# Crystals that contain iodine, density, mean nearest-neighbour distance and band gap

We calculated density, mean nearest-neighbour distance and band gap for 8 crystals that contain iodine with r2SCAN, running VASP. The values follow. Mean atomic masses come from the formulas, not from the calculations.

```
crystal            density (g/cm³)  mean atomic mass (u)  mean nearest-neighbour distance (Å)  band gap (eV)
BaI2 (Pnma)                  5.017                   130                                3.540          3.837
MgNiPI (Pmm2)                4.120                    60                                2.367          0.000
Pt2IN (P-4m2)               11.690                   133                                2.230          0.000
Ca3H2I4 (I4/mmm)             2.971                    70                                2.650          2.961
MgCuPI (P4/mmm)              4.936                    61                                2.728          0.000
Ba2PI (R-3m)                 4.405                   108                                3.335          1.562
Hf2ZnIN3 (P4/mmm)            9.410                    84                                2.281          0.000
K2ReI6 (Fm-3m)               4.628                   114                                3.021          1.254
```

Where the band gap is larger, the mean nearest-neighbour distance is mostly larger too. Ca3H2I4 and K2ReI6 go against this tendency. The band gap of Ca3H2I4 is 2.961 eV and that of K2ReI6 is 1.254 eV, but the mean nearest-neighbour distance of Ca3H2I4, 2.650 Å, is smaller than that of K2ReI6, 3.021 Å. Calculations of this kind do not establish that all of these crystals can be made. Some exist only on paper.